Below are 7 crystals that contain nitrogen with their band gaps, as calculated in ABINIT 10.8.3 with PBE. The structures used here come from an earlier relaxation with PBEsol. Keep in mind that the mean atomic mass is worked out from the formula alone.

| crystal | structure | mean atomic mass (u) | band gap (eV) |
|---|---|---|---|
| ZnSnN2 | P3m1 | 53.0 | 0.00 |
| AlGa9In2N12 | P31m | 43.8 | 1.55 |
| GaIn7N8 | Pmm2 | 61.6 | 0.00 |
| HfTiCN | R3m | 63.1 | 0.00 |
| ScBN2 | P3m1 | 20.9 | 1.99 |
| YInN2 | P-3m1 | 57.9 | 0.82 |
| ScAlN2 | R-3m | 25.0 | 0.77 |

On the whole, the band gap and the mean atomic mass move in opposite directions: a larger band gap tends to come with a lower mean atomic mass. AlGa9In2N12 and ScAlN2 do not follow this. The band gap of AlGa9In2N12 is larger (1.55 eV versus 0.77 eV), but its mean atomic mass of 43.8 u is higher than the 25.0 u of ScAlN2.